**Results for sulfur-doped crystals: change in volume per atom and maximum gap near the Fermi level**

The table lists 12 sulfur-doped crystals together with their change in volume per atom and maximum gap near the Fermi level. All values were calculated with PBEsol in the unnamed code.

| crystal | crystal structure | defect | change in volume (%) | max. gap near the Fermi level (eV) |
|---|---|---|---|---|
| PH4F | P6_3mc | S-doped, cell of 36 atoms | 5.346 | 4.32 |
| KHF2 | I4/mcm | S-doped, cell of 32 atoms | 5.639 | 3.98 |
| Ca2SiO4 | I4/mmm | S-doped, cell of 35 atoms | 6.027 | 3.73 |
| GdTaO4 | C2/c | S-doped, cell of 24 atoms | 4.728 | 2.86 |
| Sr3MoO6 | P2_1/c | S-doped, cell of 40 atoms | 2.091 | 1.89 |
| MgSe | rock salt | S-doped, cell of 54 atoms | -0.529 | 1.79 |
| Al2InN3 | Cm | S-doped, cell of 36 atoms | 3.679 | 1.44 |
| K2PtCl4 | P4/mmm | S-doped, cell of 28 atoms | 0.531 | 1.19 |
| AlAgTe2 | I-42d | S-doped, cell of 32 atoms | -2.281 | 1.09 |
| ZnGeO3 | R3c | S-doped, cell of 40 atoms | 3.587 | 1.07 |
| Ga2AsP | Pm | S-doped, cell of 24 atoms | 0.271 | 0.59 |
| NiO | R-3m | S-doped, cell of 28 atoms | 3.182 | 0.45 |

Of all the crystals here, S-doped PH4F has the largest maximum gap near the Fermi level, with 4.32 eV. The smallest maximum gap near the Fermi level is found for S-doped NiO, with 0.45 eV. Sorting the rows by change in volume per atom reveals a pattern. Crystals whose change in volume per atom is larger tend to have a maximum gap near the Fermi level that is larger, though not in every case.

The tendency does not hold everywhere. Take S-doped ZnGeO3 and S-doped MgSe. The change in volume per atom of S-doped ZnGeO3 is 3.587 % and that of S-doped MgSe is -0.529 %, so S-doped ZnGeO3 has the larger change in volume per atom. Even so, the maximum gap near the Fermi level of S-doped ZnGeO3 is smaller than that of S-doped MgSe, 1.07 eV compared with 1.79 eV. Likewise, compare S-doped NiO with S-doped AlAgTe2. The change in volume per atom is larger for S-doped NiO, at 3.182 % rather than -2.281 %. The maximum gap near the Fermi level does not follow this order. It is smaller for S-doped NiO, 0.45 eV against 1.09 eV.